### Mean nearest-neighbour distance and formation energy of crystals of space group P-3m1

Each row is one of 12 crystals of space group P-3m1. The columns give mean nearest-neighbour distance and formation energy. Every value was calculated with PBEsol, using VASP 6.6.1.

| crystal | mean nearest-neighbour distance (Å) | formation energy (eV/atom) |
|---|---|---|
| Ba3Nb2SnO9 | 2.17 | -2.72 |
| K3NaCr2O8 | 1.91 | -2.05 |
| GdY2N3 | 2.44 | -1.84 |
| Hf8Al4CN3 | 2.40 | -1.09 |
| Hf4Al2CN | 2.41 | -0.98 |
| Ti2TaC3 | 2.17 | -0.88 |
| KEuPt2As2 | 2.73 | -0.75 |
| Al3Fe2Ni | 2.45 | -0.49 |
| GePb2S3 | 2.83 | -0.43 |
| CoNiS2 | 2.30 | -0.41 |
| AuSn2Sb | 2.90 | -0.07 |
| CdAg2Au | 2.89 | -0.04 |

The trend is positive. A larger mean nearest-neighbour distance usually comes with a higher formation energy. Not every pair fits. For GdY2N3, the mean nearest-neighbour distance is 2.44 Å, larger than the 2.17 Å of Ti2TaC3. Its formation energy of -1.84 eV/atom is lower than the -0.88 eV/atom of Ti2TaC3. Another departure involves KEuPt2As2 and CoNiS2. With 2.73 Å, KEuPt2As2 exceeds the 2.30 Å of CoNiS2 in mean nearest-neighbour distance. The formation energy of KEuPt2As2 still does not follow. At -0.75 eV/atom, it is lower than the -0.41 eV/atom of CoNiS2. GdY2N3 and Al3Fe2Ni match closely in mean nearest-neighbour distance (2.44 Å, 2.45 Å). They part clearly in formation energy (-1.84 eV/atom, -0.49 eV/atom).